Table of minimum optical phonon frequency, estimated Vickers hardness and elastic constant C13 for crystals that contain tin

This table collects calculated minimum optical phonon frequency, estimated Vickers hardness and elastic constant C13 for 9 crystals that contain tin. All values come from PET-OMAD-S calculations carried out in UPET.

```
crystal            min. optical phonon at Γ (cm⁻¹)  estimated Vickers hardness (GPa)  C13 (GPa)
GeSn4C3 (P-4m2)                              65.12                              7.31       77.8
Si14GeSn (P-42m)                             75.72                              6.84       60.2
Si7Sn (P3m1)                                 47.24                              6.05       40.8
Si7Sn (R3m)                                  49.28                              5.96       44.0
Si5Ge4Sn (R3m)                               35.42                              5.58       39.1
Si4Ge4SnC (R3m)                              38.10                              5.42       48.9
Ge4SnC (I-4m2)                               54.36                              4.76       60.3
Si2Ge2SnC (I-4m2)                            63.45                              4.71       73.5
Ge11Sn3 (R3m)                                26.57                              4.44       31.7
```

As a rule, though not without exceptions, the crystals whose elastic constant C13 is higher also have the higher minimum optical phonon frequency. One exception is Si2Ge2SnC: its elastic constant C13 of 73.5 GPa is higher than the 60.2 GPa of Si14GeSn, but its minimum optical phonon frequency, 63.45 cm⁻¹, is lower than that of Si14GeSn, 75.72 cm⁻¹.

In this table the highest elastic constant C13 belongs to GeSn4C3 (77.8 GPa) and the lowest to Ge11Sn3 (31.7 GPa). Averaged over the 4 crystals that contain carbon, the elastic constant C13 is 65.1 GPa. The remaining crystals average 43.2 GPa. Although the elastic constant C13 of Si14GeSn (60.2 GPa) is close to that of Ge4SnC (60.3 GPa), the minimum optical phonon frequency is 75.72 cm⁻¹ for the one and 54.36 cm⁻¹ for the other.